Listed below are 11 crystals of space group P4/mmm together with their longitudinal speed of sound, maximum zone-centre phonon frequency without LO shift and Poisson's ratio. These quantities were computed at the PET-OMat-S level, and UPET 0.3.1 was used for all calculations.

| crystal | longitudinal speed of sound (km/s) | max. phonon at Γ, no LO shift (cm⁻¹) | Poisson's ratio |
|---|---|---|---|
| Cu3Ru | 4.999 | 241 | 0.36 |
| La2CuAu | 3.133 | 108 | 0.34 |
| Ti3AlCu2 | 5.633 | 314 | 0.34 |
| Al2RhMo | 6.008 | 376 | 0.32 |
| ZnNi | 5.175 | 251 | 0.32 |
| In4CuAu | 3.119 | 150 | 0.31 |
| Cr3Re | 6.074 | 301 | 0.29 |
| TaMoC2 | 6.841 | 563 | 0.29 |
| GePbTeSe | 3.367 | 96 | 0.28 |
| Sr2MnFeO6 | 6.658 | 529 | 0.22 |
| MoTeO6 | 8.625 | 891 | 0.20 |

A higher longitudinal speed of sound is generally accompanied by a higher maximum zone-centre phonon frequency without LO shift, although the trend is not strict. A deviation is observed for GePbTeSe compared with In4CuAu. Its longitudinal speed of sound is higher (3.367 km/s against 3.119 km/s), but its maximum zone-centre phonon frequency without LO shift (96 cm⁻¹) is lower than that of In4CuAu (150 cm⁻¹). The 3 crystals that contain molybdenum have a mean longitudinal speed of sound of 7.158 km/s, compared with 4.770 km/s for the others. The lowest longitudinal speed of sound is obtained for In4CuAu, with 3.119 km/s, and the highest for MoTeO6, with 8.625 km/s.